**Minimum direct gaps of crystals that contain antimony**

Below are the minimum direct gaps of 9 crystals that contain antimony. They were calculated with HSE03. The program was the unnamed code. All structures had already been relaxed with PBE. This is a different method from the one used for the values. Unlike the other columns, the mean atomic mass does not come from the calculations. It is read off the formula.

\begin{tabular}{lrrr}
\hline
crystal & structure & mean atomic mass (u) & minimum direct gap (eV) \\
\hline
Al2SbAs & R3m & 63 & 0.9 \\
Al3InSb4 & R3m & 85 & 1.1 \\
AlSb2AsP2 & P3m1 & 68 & 1.2 \\
VFeSb & half-Heusler & 76 & 1.8 \\
NbFeSb & half-Heusler & 90 & 1.9 \\
TaFeSb & half-Heusler & 120 & 2.2 \\
ZrCoSb & half-Heusler & 91 & 2.3 \\
K2TaSbO6 & P4/mmm & 48 & 2.3 \\
Sb2O3 & Fdd2 & 58 & 4.4 \\
\hline
\end{tabular}

Sb2O3 has the largest minimum direct gap in the table, at 4.4 eV. Al2SbAs has the smallest, at 0.9 eV. No clear link between the mean atomic mass and the minimum direct gap appears in this table. 3 crystals in the table contain aluminium. Their mean minimum direct gap is 1.1 eV. The mean for the other crystals is 2.5 eV.